**Crystals that contain iridium: elastic constant C11, longitudinal speed of sound and formation energy**

For 9 crystals that contain iridium we list here the elastic constant C11, longitudinal speed of sound and formation energy, which were obtained from calculations with MACE-MPA-0, carried out in MACE 0.3.16.

| crystal | C11 (GPa) | longitudinal speed of sound (km/s) | formation energy (eV/atom) |
|---|---|---|---|
| ThInIr (P-62m) | 165.4 | 3.667 | −0.7605 |
| ZnGaCuIr (I-4m2) | 211.2 | 4.402 | −0.2337 |
| HfIrAs (half-Heusler) | 256.1 | 4.492 | −0.8384 |
| AlInIr6 (P4/mmm) | 358.1 | 4.766 | −0.1167 |
| Zr4CoIr3Sb4 (P-43m) | 262.7 | 5.016 | −0.8635 |
| AlCoCuIr (F-43m) | 234.1 | 5.066 | −0.2748 |
| TaCo2Ir (P4/mmm) | 462.6 | 5.621 | −0.3881 |
| MnFe7Ni5Ir (P4mm) | 316.2 | 5.632 | −0.0095 |
| Al3NiIrRu (P4mm) | 330.3 | 6.117 | −0.7832 |

The longitudinal speed of sound broadly follows the elastic constant C11, so that crystals whose elastic constant C11 is higher tend to have a longitudinal speed of sound that is higher too. Compare AlInIr6 and AlCoCuIr. Although the elastic constant C11 of AlInIr6 is higher (358.1 GPa against 234.1 GPa), its longitudinal speed of sound (4.766 km/s) is lower than the 5.066 km/s of AlCoCuIr. The longitudinal speeds of sound range from 3.667 km/s for ThInIr up to 6.117 km/s for Al3NiIrRu.